Calculations with r2SCAN in the unnamed plane-wave code yield the maximum gap near the Fermi level, change in volume per atom and substitution energy for 9 point defects in crystals that contain zinc. These values make up the table.

| crystal | crystal structure | defect | max. gap near the Fermi level (eV) | change in volume (%) | substitution energy (eV) |
|---|---|---|---|---|---|
| MgZnSiGeO6 | R3 | Sb-doped, cell of 40 atoms | 2.88 | 6.364 | 9.0 |
| ZnAl2O4 | spinel | S-doped, cell of 28 atoms | 3.59 | 4.667 | 4.9 |
| Mg2Zn3S5 | R3m | Sb-doped, cell of 40 atoms | 1.31 | 1.673 | 5.3 |
| MgZnSe2 | R3m | Ga-doped, cell of 28 atoms | 1.74 | 1.623 | 1.5 |
| Zn2CdHgSe2S2 | Pm | In-doped, cell of 32 atoms | 0.87 | 0.890 | -0.2 |
| ZnCdAs4 | F222 | Ge-doped, cell of 24 atoms | 0.57 | 0.157 | 1.3 |
| Zn5HgSeS5 | P3m1 | P-doped, cell of 48 atoms | 1.40 | 0.012 | 2.5 |
| ZnGeAs2 | I-42d | Si-doped, cell of 40 atoms | 0.70 | -0.484 | -0.2 |
| MgZn5Te3S3 | Pm | Li-doped, cell of 24 atoms | 1.23 | -0.780 | -0.2 |

On the whole, the crystals with the larger change in volume per atom are also those with the higher substitution energy. One exception is In-doped Zn2CdHgSe2S2. Its change in volume per atom of 0.890 % exceeds the 0.012 % of P-doped Zn5HgSeS5, but its substitution energy (-0.2 eV) is lower than that of P-doped Zn5HgSeS5 (2.5 eV).